Calculations with PBE in FLEUR give the degree of spin polarisation near the Fermi level and net spin moment per atom of 11 crystals that contain iron, collected in the table. The crystal structures were relaxed beforehand with PBEsol.

```
crystal	degree of spin polarisation (%)	net moment per atom (μB)
GaFe3 (Cu3Au type)	15.51	1.73
Fe2Co3Ni3 (Pmmm)	57.24	1.48
FeAg3 (Pmm2)	65.42	0.74
FeNi2Pt (Pmma)	56.03	1.18
Fe5CoCuPt (P4/mmm)	42.58	1.85
TiVFe2 (P4/mmm)	60.64	0.17
Fe2CoNi3Pd2 (C2/m)	60.74	1.25
MnFeB8 (P2/m)	11.65	0.05
Fe4N (Pm-3m)	36.37	1.62
MnFeGe4 (I422)	23.84	0.42
FeCoPd2 (Heusler)	86.49	1.40
```

The degree of spin polarisation near the Fermi level and the net spin moment per atom show no clear relation in this table. Although TiVFe2 and Fe2CoNi3Pd2 share almost the same degree of spin polarisation near the Fermi level (60.64 %, 60.74 %), their net spin moments per atom differ clearly, at 0.17 μB and 1.25 μB.

The largest net spin moment per atom belongs to Fe5CoCuPt (1.85 μB), the smallest to MnFeB8 (0.05 μB). Averaged over the 4 crystals that contain cobalt, the net spin moment per atom is 1.50 μB. The remaining crystals average 0.84 μB.